Calculations with PBE, performed in VASP 6.6.1, provide the maximum zone-centre phonon frequency without LO shift and density of states near the Fermi level of 7 crystals that contain phosphorus, which are shown in the table.

| crystal | max. phonon at Γ, no LO shift (cm⁻¹) | DOS within 0.2 eV of the Fermi level (states/eV per atom) |
|---|---|---|
| BaZrFe4P4 (C2/m) | 426.63 | 0.624 |
| CaLiAlP2 (Pmmm) | 427.21 | 0.513 |
| Y4PSe3 (Pm-3m) | 252.70 | 0.400 |
| Nb2AsP (Imm2) | 367.18 | 0.185 |
| AlGaPN (R3m) | 653.12 | 0.157 |
| MgSiP2 (P3m1) | 533.97 | 0.153 |
| B4AsPN2 (P3m1) | 961.78 | 0.063 |

As a rule, though not without exceptions, the crystals whose maximum zone-centre phonon frequency without LO shift is higher are those whose density of states near the Fermi level is lower. Not every pair follows this rule. With 426.63 cm⁻¹ against 252.70 cm⁻¹, BaZrFe4P4 has a higher maximum zone-centre phonon frequency without LO shift than Y4PSe3, but its density of states near the Fermi level is higher: 0.624 states/eV per atom compared with 0.400 states/eV per atom. Of all the entries, B4AsPN2 shows the lowest density of states near the Fermi level and BaZrFe4P4 the highest, with values of 0.063 states/eV per atom and 0.624 states/eV per atom respectively.